Young's modulus and effective electron mass computed for crystals that contain chlorine

We calculated the Young's modulus and effective electron mass of 15 crystals that contain chlorine with rev-vdW-DF2, using VASP 6.6.1. The results are listed below.

```
crystal            Young's modulus (GPa)  electron mass (mₑ)
MnCl2 (R-3m)                        31.0               1.494
CdPbCl4 (P2/m)                      23.4               0.691
SnPbCl4 (R-3m)                      20.3               0.669
HgCl (I4/mmm)                       20.2               0.564
MgZnCl4 (P-4m2)                     22.9               0.436
Be2BrCl3 (Cm)                       19.0               0.412
MgCl2 (R-3m)                        34.4               0.369
MgCl2 (CdI2 type)                   33.1               0.368
Mg3ICl5 (P31m)                      26.7               0.353
CdCl2 (R-3m)                        27.6               0.352
La2GeCl2 (R-3m)                     39.1               0.350
Be2Br3Cl (Cm)                       18.4               0.348
Hg2ICl (I4mm)                       17.5               0.309
Mg3I5Cl (P31m)                      24.9               0.262
In2BrCl (Amm2)                      20.7               0.241
```

In this table the Young's modulus and the effective electron mass show no clear relation. The Young's modulus is highest for La2GeCl2, at 39.1 GPa, and lowest for Hg2ICl, at 17.5 GPa.